**Calculated band gaps of crystals that contain selenium**

Values of band gaps are given for 11 crystals that contain selenium. They were obtained from PBEsol calculations run in GPAW. The geometries were taken from a prior relaxation with PBE. The column of mean atomic mass is obtained directly from the composition. The band gaps obtained with PBEsol are as a rule smaller than measured band gaps.

| crystal | mean atomic mass (u) | band gap (eV) |
|---|---|---|
| Zn2SeS (Pmc2_1) | 60.4 | 1.42 |
| AlAgSeS (Cc) | 61.5 | 1.32 |
| SnPSe3 (P2_1/c) | 77.3 | 1.23 |
| ScAgSe2 (I4_1/amd) | 77.7 | 0.20 |
| ZnCd4Se5 (R3m) | 91.0 | 0.38 |
| PdSe (P4_2/m) | 92.7 | 0.00 |
| TaNbSe5 (Pm) | 95.5 | 0.00 |
| Ge2PbSe3 (P-3m1) | 98.2 | 0.00 |
| BaAg2Se2 (P-3m1) | 102.2 | 0.42 |
| OsMoTe2Se2 (P2/m) | 116.6 | 0.00 |
| Bi8Te3Se3 (C2/m) | 163.7 | 0.00 |

The table shows a broad inverse relation between mean atomic mass and band gap: a higher mean atomic mass usually accompanies a smaller band gap. The trend does not hold for BaAg2Se2 relative to PdSe: mean atomic mass 102.2 u against 92.7 u, band gap 0.42 eV against 0.00 eV. The crystal with the higher mean atomic mass thus has the larger band gap.